For 13 crystals of space group Immm, the minimum direct gap, volume per atom and Debye temperature were calculated with PBEsol using Quantum ESPRESSO, and the table gives the results. The mean atomic mass is not a calculated result but follows from the formula.

| crystal | minimum direct gap (eV) | mean atomic mass (u) | volume per atom (Å³) | elastic Debye temperature (K) |
|---|---|---|---|---|
| Sc2TeS2 | 1.07 | 56 | 24.06 | 330.6 |
| ScIn2N3 | 1.37 | 53 | 12.08 | 549.5 |
| Sc2AlN3 | 1.54 | 26 | 10.29 | 924.7 |
| LiC | 3.46 | 9 | 11.38 | 679.8 |
| Sc2InN3 | 1.59 | 41 | 11.61 | 674.6 |
| Mg5Se4S | 1.78 | 47 | 19.66 | 415.8 |
| Ca2MgSe3 | 2.46 | 57 | 23.63 | 341.3 |
| Sc2GaN3 | 1.67 | 34 | 10.63 | 743.9 |
| Sc2TaNbO8 | 2.31 | 41 | 11.76 | 591.9 |
| HfSi2SnO8 | 2.54 | 40 | 10.05 | 678.2 |
| Li2AgCl3 | 3.50 | 38 | 17.95 | 268.8 |
| Hf2SeN2 | 1.97 | 93 | 17.28 | 339.7 |
| SiGe3O8 | 2.28 | 31 | 9.03 | 799.0 |

Sc2AlN3 has the highest Debye temperature, 924.7 K, while Li2AgCl3 has the lowest, 268.8 K. As the volume per atom increases, the Debye temperature mostly decreases. The tendency fails for Mg5Se4S and Hf2SeN2. Although Mg5Se4S has the larger volume per atom, 19.66 Å³ against 17.28 Å³, its Debye temperature of 415.8 K is higher than the 339.7 K of Hf2SeN2. The Debye temperature decreases step by step along Sc2AlN3 924.7 K, Sc2GaN3 743.9 K, Sc2InN3 674.6 K, where only one element changes down a group.